The table below has 14 crystals that contain phosphorus in it. The columns are minimum direct gap, density, volume per atom and formation energy. None of it is measured. It all comes from PBEsol runs in VASP.

| crystal | structure | minimum direct gap (eV) | density (g/cm³) | volume per atom (Å³) | formation energy (eV/atom) |
|---|---|---|---|---|---|
| CsNa2P | Heusler | 0.954 | 3.3 | 26.543 | −0.180 |
| In6AsP5 | C222 | 0.407 | 4.9 | 25.846 | −0.200 |
| Al3In2As4P | Imm2 | 1.006 | 4.4 | 24.338 | −0.338 |
| AlGa2In3As3P3 | Cm | 0.202 | 4.8 | 24.046 | −0.246 |
| Al4SbAs2P | P3m1 | 0.461 | 3.6 | 23.760 | −0.340 |
| ZnSnAsP | I2_12_12_1 | 0.307 | 5.1 | 23.632 | −0.161 |
| Al2InP3 | Cm | 1.723 | 3.3 | 21.952 | −0.439 |
| Al2GaInP4 | I-42m | 1.644 | 3.5 | 21.461 | −0.434 |
| Al8AsP7 | Cm | 0.558 | 2.5 | 21.343 | −0.272 |
| Ag6BiPS6 | R3 | 1.453 | 6.1 | 20.953 | −0.122 |
| Al6GaP7 | R3m | 2.121 | 2.6 | 20.420 | −0.549 |
| BaLaPbPO6 | F-43m | 2.816 | 7.5 | 13.462 | −2.456 |
| BaNa2MgP2O8 | P-3m1 | 5.013 | 3.9 | 12.142 | −2.673 |
| VPO5 | C2/c | 1.294 | 3.4 | 11.356 | −2.282 |

For the volume per atom, the two ends are CsNa2P at 26.543 Å³ and VPO5 at 11.356 Å³. Put the volume per atom next to the minimum direct gap. Mostly, when one goes up, the other goes down. Here's an exception. The volume per atom of CsNa2P, 26.543 Å³, is larger than the 23.632 Å³ of ZnSnAsP. Even so, the minimum direct gap of CsNa2P is larger: 0.954 eV, where ZnSnAsP has 0.307 eV. Split the table. The 3 crystals that contain oxygen have a mean volume per atom of 12.320 Å³. The others have 23.118 Å³.